## Crystals of space group R3 that contain oxygen: volume per atom, lattice parameter c and density

For 9 crystals of space group R3 that contain oxygen I computed the volume per atom, lattice parameter c and density with AM05 in SIESTA 5.4.2, and the results are collected in the table below.

| crystal | volume per atom (Å³) | c (Å) | density (g/cm³) |
|---|---|---|---|
| Y3ScO6 | 13.596 | 14.692 | 5.0 |
| Sc2RuBiO6 | 12.462 | 14.563 | 6.6 |
| Li2BiSbO6 | 12.364 | 14.509 | 5.9 |
| Li2BiAsO6 | 11.387 | 14.253 | 5.7 |
| Li2TiMoO6 | 10.576 | 14.220 | 4.0 |
| Li2BiPO6 | 10.549 | 13.872 | 5.5 |
| Al2RuBiO6 | 10.528 | 13.423 | 7.3 |
| AlGa3O6 | 9.544 | 13.340 | 5.8 |
| Ti2RuBiO6 | 11.405 | 13.225 | 7.3 |

On the whole, a larger lattice parameter c goes along with a larger volume per atom in this set. One pair that goes against the trend is Li2BiPO6 and Ti2RuBiO6. The lattice parameter c is 13.872 Å for Li2BiPO6 and 13.225 Å for Ti2RuBiO6, while the volume per atom is 10.549 Å³ and 11.405 Å³, so the volume per atom of Li2BiPO6 is smaller despite its larger lattice parameter c. The volume per atom increases monotonically through Li2BiPO6 10.549 Å³, Li2BiAsO6 11.387 Å³, Li2BiSbO6 12.364 Å³, which differ only by one element moving down its group.